# Calculated values of volume per atom, Fermi velocity and density for crystals that contain boron

For 9 crystals that contain boron, the volume per atom, Fermi velocity and density were calculated with r2SCAN, using GPAW 26.7.0. The results are collected in the following table.

```
crystal     structure  volume per atom (Å³)  mean Fermi velocity (×10⁵ m/s)  density (g/cm³)
LiBTe2            R3m                  23.6                            3.10            4.799
InBSb2           P3m1                  25.8                            4.43            5.944
TaNbB2         P4/mmm                  12.1                            5.48           10.101
LaB2           I4/mmm                  19.4                            5.62            4.590
TaB         rock salt                  12.1                            6.32           13.190
BSbP2           P-4m2                  18.1                            8.10            4.463
MgB2           P6/mmm                   9.6                            8.76            2.660
AlBAs2          P-3m1                  15.3                            9.32            5.094
Be2B     antifluorite                   8.0                           10.21            1.985
```

Of all the crystals listed, Be2B had the highest Fermi velocity and LiBTe2 the lowest. In most cases, a crystal with a higher Fermi velocity than another had a smaller volume per atom. An exception was found in BSbP2 and TaNbB2. Although the Fermi velocity was higher for BSbP2 (8.10 ×10⁵ m/s) than for TaNbB2 (5.48 ×10⁵ m/s), the volume per atom of BSbP2 was larger: 18.1 Å³ against 12.1 Å³.